# Calculated density, shear modulus and volume per atom for crystals of space group P6_3/mmc

This table lists the density, shear modulus and volume per atom of 9 crystals of space group P6_3/mmc. All values were calculated with SevenNet-0 in SevenNet.

<table>
<tr><th>crystal</th><th>density (g/cm³)</th><th>shear modulus (GPa)</th><th>volume per atom (Å³)</th></tr>
<tr><td>Sr2Ge</td><td>4.19</td><td>4.9</td><td>32.73</td></tr>
<tr><td>AlInTe3</td><td>5.37</td><td>4.5</td><td>32.42</td></tr>
<tr><td>LaNbGe3</td><td>7.10</td><td>28.2</td><td>21.04</td></tr>
<tr><td>NaFeSn</td><td>5.42</td><td>19.5</td><td>20.16</td></tr>
<tr><td>Zr2InC</td><td>6.91</td><td>41.0</td><td>18.58</td></tr>
<tr><td>ZnAl3</td><td>3.72</td><td>13.9</td><td>16.33</td></tr>
<tr><td>TaW3C2</td><td>16.31</td><td>25.4</td><td>12.84</td></tr>
<tr><td>VMo2N3</td><td>8.08</td><td>142.2</td><td>9.75</td></tr>
<tr><td>MoB2</td><td>7.04</td><td>118.7</td><td>9.25</td></tr>
</table>

Crystals with a larger volume per atom tend to have a lower shear modulus. Take LaNbGe3 and ZnAl3. The volume per atom of LaNbGe3 is larger, 21.04 Å³ against 16.33 Å³. But its shear modulus is higher, 28.2 GPa against 13.9 GPa. The highest shear modulus belongs to VMo2N3 (142.2 GPa). The lowest shear modulus belongs to AlInTe3 (4.5 GPa).